We calculated volume per atom and density for 12 crystals that contain hafnium with PBE, running VASP. The values follow.

```
crystal    structure  volume per atom (Å³)  density (g/cm³)
HfTe4          Pm-3m                  35.8              6.4
HfC4          I4/mmm                  10.7              7.0
HfH3F           P4mm                   8.5              7.9
Hf2Br         P6/mmm                  23.9             10.1
Hf5C3          Pm-3m                  15.7             12.3
HfTi2Si2       P-3m1                  18.3              6.0
HfOs3     Cu3Au type                  15.7             19.8
HfO3           Fm-3m                   9.2             10.2
Hf2NO         P4/mmm                  11.7             13.7
HfSi3             P1                  16.9              6.5
HfGe       CsCl type                  18.8             11.1
Hf3Ti     Cu3Au type                  21.2             11.4
```

Of all entries, HfTe4 has the largest volume per atom (35.8 Å³) and HfH3F the smallest (8.5 Å³). Across these crystals, volume per atom and density appear unrelated. Density in g/cm³ is 1.6605 times the mean atomic mass in u divided by the volume per atom in Å³.